### Formation energy, Fermi velocity, density of states near the Fermi level and density for a set of crystals of three elements

Using the unnamed code and r2SCAN, we calculated the formation energy, Fermi velocity, density of states near the Fermi level and density of 6 crystals of three elements, and the table that follows lists them for each crystal.

| crystal | structure | formation energy (eV/atom) | mean Fermi velocity (×10⁵ m/s) | DOS within 0.2 eV of the Fermi level (states/eV per atom) | density (g/cm³) |
|---|---|---|---|---|---|
| LiPd2Ge | Heusler | -0.586 | 7.746 | 0.416 | 8.87 |
| TiPdSi2 | Pmmm | -0.478 | 4.898 | 0.453 | 6.23 |
| Zn2AuPd | Heusler | -0.405 | 12.108 | 0.292 | 12.24 |
| TaAl2Cu | P4/mmm | -0.289 | 6.850 | 0.243 | 8.44 |
| TiVGe2 | P4/mmm | -0.209 | 2.616 | 0.835 | 6.18 |
| NbAl2Ni | Heusler | -0.167 | 2.958 | 0.884 | 5.96 |

As for the density, the two ends of the range are marked by Zn2AuPd with 12.24 g/cm³ and by NbAl2Ni with 5.96 g/cm³. If you plot the Fermi velocity against the density, most points follow a rising trend, so a higher density usually means a higher Fermi velocity. Not every pair follows the trend. Compare TiVGe2 and NbAl2Ni: the density is 6.18 g/cm³ for TiVGe2 and 5.96 g/cm³ for NbAl2Ni, while the Fermi velocity is 2.616 ×10⁵ m/s and 2.958 ×10⁵ m/s, so here the Fermi velocity is lower for the crystal whose density is higher. The 3 crystals that contain palladium have a mean density of 9.11 g/cm³, while the others average 6.86 g/cm³.